### A table of crystals of space group P4/nmm: volume per atom and density of states near the Fermi level

Using r2SCAN in the unnamed plane-wave code, we calculated the volume per atom and density of states near the Fermi level of 17 crystals of space group P4/nmm, and the results are collected in the table below.

```
crystal   volume per atom (Å³)  DOS within 0.2 eV of the Fermi level (states/eV per atom)
AlNiBN                   9.250                                                      0.161
Ta2Ni3                  13.445                                                      0.435
ZrCoP2                  14.268                                                      0.582
NbNiGe2                 14.827                                                      0.416
Cu2Ag3                  14.952                                                      0.269
ZrIrP2                  15.993                                                      0.409
DyPt2Si2                17.289                                                      1.509
ThPt2Si2                17.925                                                      0.302
CaNiGe                  19.085                                                      0.690
LuTiSi                  19.379                                                      0.790
CrWSbO                  19.390                                                      0.367
SiSnS                   21.056                                                      0.245
LiSnP                   22.229                                                      0.428
ThAs2                   24.236                                                      0.320
BaMgSi                  28.332                                                      0.091
BaMgGa                  30.648                                                      0.677
KNaInHg                 30.982                                                      0.531
```

- No crystal in the table has a volume per atom above that of KNaInHg, which comes to 30.982 Å³, and none falls below that of AlNiBN, at 9.250 Å³.
- The volume per atom and the density of states near the Fermi level show no clear relation to each other here.
- The 4 crystals that contain nickel have a mean volume per atom of 14.152 Å³, against 21.283 Å³ for the rest.